For 8 crystals that contain zirconium, we calculate the mean nearest-neighbour distance and transverse speed of sound with PET-MAD-S 1.6, running the calculations in UPET, and collect the results in the table below.

```
crystal            mean nearest-neighbour distance (Å)  transverse speed of sound (km/s)
ZrAl4Cu (Cmme)                                  2.5801                              2.10
Zr2Hf2SeS7 (Cm)                                 2.5632                              2.44
Zr3TaSi2Ge2 (Pm)                                2.6050                              3.20
Zr2HfTiSi4 (P2_1)                               2.5422                              3.76
Zr3Si3N8 (R3)                                   1.8030                              4.24
ZrHfTi6N8 (P2/m)                                2.1476                              4.65
Zr2CN (Pmmm)                                    2.2976                              4.69
ZrTi2N3 (P2/m)                                  2.1617                              4.91
```

Sort the crystals by transverse speed of sound, and their mean nearest-neighbour distances mostly run the other way. Compare Zr2CN with Zr3Si3N8. The transverse speed of sound is higher for Zr2CN, 4.69 km/s against 4.24 km/s, and still the mean nearest-neighbour distance of Zr2CN is larger: 2.2976 Å against 1.8030 Å. Split the table in two: 4 crystals contain nitrogen and average a transverse speed of sound of 4.62 km/s, and the remaining ones average 2.88 km/s. No crystal here has a transverse speed of sound above that of ZrTi2N3, 4.91 km/s, and none falls below that of ZrAl4Cu, 2.10 km/s.